Calculated densities of states near the Fermi level for crystals of space group Cmcm

We calculated the densities of states near the Fermi level of 8 crystals of space group Cmcm with LAK. The calculations were run in VASP 6.6.1, and the results are collected in the table below. All structures were first relaxed with r2SCAN. Only then were the listed properties calculated, with a different method. The mean atomic mass listed here follows from the formula alone and is not an output of the calculations.

| crystal | mean atomic mass (u) | DOS within 0.2 eV of the Fermi level (states/eV per atom) |
|---|---|---|
| CaRuO3 | 38 | 0.60 |
| Ti3Sn | 66 | 0.82 |
| ZrGa2 | 77 | 0.51 |
| GaMo | 83 | 0.71 |
| ZrSn2 | 110 | 0.29 |
| Re3B | 142 | 0.52 |
| AuSn | 158 | 0.43 |
| BaBi2 | 185 | 0.32 |

As a rule, crystals with a higher density of states near the Fermi level have a lower mean atomic mass, though the tendency is not strict. AuSn and ZrSn2 show an exception. The density of states near the Fermi level is higher for AuSn (0.43 states/eV per atom, against 0.29 states/eV per atom for ZrSn2), yet the mean atomic mass of AuSn is higher: 158 u against 110 u.